Computed mean nearest-neighbour distance and density for crystals of space group Im-3

For 13 crystals of space group Im-3, the table lists mean nearest-neighbour distance and density. These are calculated values, obtained with r2SCAN in the unnamed plane-wave code. I worked out the mean atomic mass from each formula, so it isn't a product of the calculations.

```
crystal    mean atomic mass (u)  mean nearest-neighbour distance (Å)  density (g/cm³)
EuOs4Sb12                139.65                                2.692              9.6
IrP3                      71.29                                2.268              7.3
IrSb3                    139.38                                2.636              9.1
IrBi3                    204.79                                2.728             11.8
IrAs3                    104.25                                2.454              9.0
LaRu4P12                  53.82                                2.357              5.7
LaOs4Sb12                138.88                                2.689              9.5
EuRu4P12                  54.58                                2.348              5.9
RhSb3                    117.05                                2.629              7.7
NaFe4Sb12                100.44                                2.619              7.3
NiSb3                    105.99                                2.574              7.3
NaCo4Sb12                101.17                                2.594              7.5
CoSb3                    106.05                                2.528              7.6
```

There is a general tendency for the mean atomic mass to be higher where the mean nearest-neighbour distance is larger. There are exceptions, such as NaFe4Sb12 compared with CoSb3. The mean nearest-neighbour distance is larger for NaFe4Sb12, at 2.619 Å rather than 2.528 Å, and yet the mean atomic mass is lower, at 100.44 u rather than 106.05 u. LaRu4P12 is another exception: its mean nearest-neighbour distance is larger than that of IrP3 (2.357 Å against 2.268 Å), yet its mean atomic mass is lower (53.82 u against 71.29 u). Replacing one element by the next one down its group raises the mean nearest-neighbour distance at each step: IrP3 2.268 Å, IrAs3 2.454 Å, IrSb3 2.636 Å, IrBi3 2.728 Å. The mean nearest-neighbour distance ranges from 2.268 Å for IrP3 up to 2.728 Å for IrBi3.